The table lists 16 crystals of space group R3 together with their density, formation energy and volume per atom, as calculated with r2SCAN in VASP 6.6.1.

| crystal | density (g/cm³) | formation energy (eV/atom) | volume per atom (Å³) |
|---|---|---|---|
| AlGaIn2S6 | 4.340 | -0.811 | 19.85 |
| BaSrScSbO6 | 5.975 | -3.002 | 13.55 |
| K6NbAsSe8 | 3.348 | -1.147 | 32.06 |
| Zn3SeS2 | 4.561 | -0.926 | 20.59 |
| BaScNbPbO6 | 6.938 | -3.014 | 13.84 |
| ScAlSnPbO6 | 6.805 | -2.515 | 12.05 |
| Co3RuSi3Ge | 7.746 | -0.397 | 11.65 |
| LuAlGa2O6 | 7.030 | -2.793 | 10.33 |
| ZrHf3Mo2N6 | 10.993 | -1.222 | 11.36 |
| LaSc2TiO6 | 4.927 | -3.587 | 12.56 |
| Cd2Ge2N3Cl3 | 5.142 | -0.309 | 16.74 |
| NaFeBi2O6 | 7.314 | -1.381 | 13.46 |
| Li2WSnO6 | 6.581 | -2.240 | 10.41 |
| ScGaIn2O6 | 6.220 | -2.383 | 11.76 |
| K6NbVSe8 | 3.277 | -1.279 | 31.99 |
| TiCo2SnO6 | 5.847 | -2.010 | 10.80 |

As a rough rule here, the larger the volume per atom, the lower the density. The trend does not hold for NaFeBi2O6 compared with TiCo2SnO6. With 13.46 Å³ against 10.80 Å³, NaFeBi2O6 has the larger volume per atom, but its density of 7.314 g/cm³ is higher than that of TiCo2SnO6, which is 5.847 g/cm³. Although the atoms of NaFeBi2O6 take up more room than those of TiCo2SnO6, NaFeBi2O6 is denser. Its mean atomic mass of 59.3 u, compared with 38.0 u for TiCo2SnO6, more than makes up for the larger volume, and that is the whole explanation. The same happens with BaScNbPbO6 and LaSc2TiO6. At 13.84 Å³, BaScNbPbO6 has the larger volume per atom (12.56 Å³ for LaSc2TiO6), and still its density of 6.938 g/cm³ is higher than the 4.927 g/cm³ found for LaSc2TiO6. In BaScNbPbO6 the atoms have more room than in LaSc2TiO6, but they are also heavier on average, 57.8 u versus 37.3 u. Because density is mass divided by volume, this heavier mass is what makes BaScNbPbO6 the denser one. ZrHf3Mo2N6 comes out on top for density with 10.993 g/cm³, while K6NbVSe8 sits at the bottom with 3.277 g/cm³.